### Crystals of four elements: cohesive energies

For 14 crystals of four elements, cohesive energies were computed at the r2SCAN level using VASP and are summarized in the table. The mean atomic mass column is obtained from composition alone, not from the calculations.

| crystal | mean atomic mass (u) | cohesive energy (eV/atom) |
|---|---|---|
| Cs2Ca2SbAs (P4mm) | 90 | 2.9 |
| Cs2Ca2AsP (P4mm) | 75 | 3.0 |
| ZnAlSbSe (R3m) | 73 | 3.1 |
| AlInSbAs (P3m1) | 85 | 3.2 |
| Al2In2SbAs3 (Amm2) | 79 | 3.3 |
| Al2In2As3P (Amm2) | 67 | 3.5 |
| AlInAsP (P3m1) | 62 | 3.6 |
| AlPSe2S2 (C2) | 47 | 3.6 |
| Cd2SiGeN4 (I-4) | 48 | 4.1 |
| Be2GaCuS4 (I-42m) | 35 | 4.2 |
| CaBiAsO6 (P312) | 47 | 4.4 |
| Be2AlCuS4 (I-42m) | 30 | 4.4 |
| LiCSN (R3m) | 16 | 4.6 |
| Sr2SiGeO6 (Fm-3m) | 37 | 5.6 |

A higher cohesive energy is mostly accompanied by a lower mean atomic mass. AlInSbAs deviates from this trend: its cohesive energy (3.2 eV/atom) exceeds that of Cs2Ca2AsP (3.0 eV/atom), yet its mean atomic mass (85 u) is higher than that of Cs2Ca2AsP (75 u).

Al2In2SbAs3 and ZnAlSbSe also depart from the trend. Al2In2SbAs3 has the higher cohesive energy (3.3 eV/atom against 3.1 eV/atom), but its mean atomic mass is higher than that of ZnAlSbSe (79 u against 73 u). Averaged over the 4 crystals that contain antimony, the cohesive energy is 3.1 eV/atom. The other crystals average 4.1 eV/atom. The cohesive energy of Sr2SiGeO6, 5.6 eV/atom, is the maximum of the set. The minimum, 2.9 eV/atom, belongs to Cs2Ca2SbAs.